**Computed values for crystals that contain aluminium: formation energy and volume per atom**

The table covers 9 crystals that contain aluminium. Its columns give the formation energy and volume per atom, as calculated with PET-OMat-S in UPET. Whether all of these crystals can be made is not shown by such calculations. Some of them exist only on paper.

| crystal | structure | formation energy (eV/atom) | volume per atom (Å³) |
|---|---|---|---|
| Y3Sc4AlN8 | Pmmm | −1.69 | 12.5 |
| Y2Sc3AlN6 | C2/m | −1.66 | 12.2 |
| Al6SbN5 | P3m1 | −1.12 | 13.1 |
| NbAl3Pt2 | Pmc2_1 | −0.66 | 15.7 |
| Mn4Al5Co | P4/mmm | −0.36 | 12.9 |
| AlMoGe | P3_212 | −0.26 | 15.2 |
| Al2CuAg2 | C2/m | −0.07 | 15.6 |
| AlInB10As12 | Cm | 0.11 | 15.8 |
| HfAlW | P-6m2 | 0.18 | 17.9 |

Most crystals with a larger volume per atom also show a higher formation energy. NbAl3Pt2 goes against this tendency when set beside AlMoGe. Its volume per atom is larger (15.7 Å³ against 15.2 Å³). Its formation energy is lower (−0.66 eV/atom against −0.26 eV/atom).